I calculated the elastic constant C11, longitudinal speed of sound and Poisson's ratio for 8 crystals that contain sulfur with BEEF-vdW, using VASP, and put the results in the table below.

| crystal | structure | C11 (GPa) | longitudinal speed of sound (km/s) | Poisson's ratio |
|---|---|---|---|---|
| TlAgS2 | I-42d | 50 | 3.2 | 0.369 |
| TlCuS2 | P-4m2 | 84 | 3.6 | 0.331 |
| InAgS2 | I-42d | 58 | 3.8 | 0.364 |
| PtS | rock salt | 234 | 3.9 | 0.387 |
| BaSrCu2S2F2 | P4mm | 102 | 4.3 | 0.292 |
| MgSnPbS3 | P3m1 | 88 | 4.3 | 0.278 |
| CuInS2 | P-4m2 | 104 | 4.5 | 0.322 |
| HfSiS4 | I4_1/amd | 139 | 5.7 | 0.281 |

PtS has the highest elastic constant C11 in the table (234 GPa), and TlAgS2 has the lowest elastic constant C11 (50 GPa). Going up in elastic constant C11, the longitudinal speed of sound mostly goes up as well: a higher elastic constant C11 tends to come with a higher longitudinal speed of sound. One exception is PtS compared with CuInS2: the elastic constant C11 of PtS is higher (234 GPa against 104 GPa), but its longitudinal speed of sound is lower, at 3.9 km/s against 4.5 km/s.